Calculated with PBE in GPAW: work function and surface energy for 9 films that contain aluminium.

| crystal | crystal structure | film | work function (eV) | surface energy (J/m²) |
|---|---|---|---|---|
| Al3In(110) | Pmmm | 9.6 Å | 3.95 | 0.496 |
| LiAl(110) | Fd-3m | 15.7 Å | 4.02 | 0.724 |
| BaAl4(100) | I4/mmm | 11.4 Å | 3.47 | 0.773 |
| Al6Co(001) | C2/m | 6.3 Å | 4.10 | 0.887 |
| Al5In(010) | C2/m | 9.1 Å | 3.97 | 0.911 |
| Al7Cu(010) | Cmmm | 11.5 Å | 4.13 | 0.958 |
| Al5Ni(100) | Cmmm | 7.8 Å | 4.43 | 1.005 |
| Al2NiCu2Ag(110) | P4mm | 6.4 Å | 4.57 | 1.110 |
| Al2CuAg2(001) | Immm | 13.6 Å | 4.21 | 1.208 |

The work function of Al2NiCu2Ag(110), 4.57 eV, is the largest in the table. That of BaAl4(100), 3.47 eV, is the smallest. Surface energy tends to be higher where work function is larger. Al3In(110) and BaAl4(100) go against this: Al3In(110) has the larger work function (3.95 eV against 3.47 eV) but the lower surface energy (0.496 J/m² against 0.773 J/m²). Al3In(110) and Al5In(010) differ little in work function, 3.95 eV against 3.97 eV, yet clearly in surface energy, 0.496 J/m² against 0.911 J/m².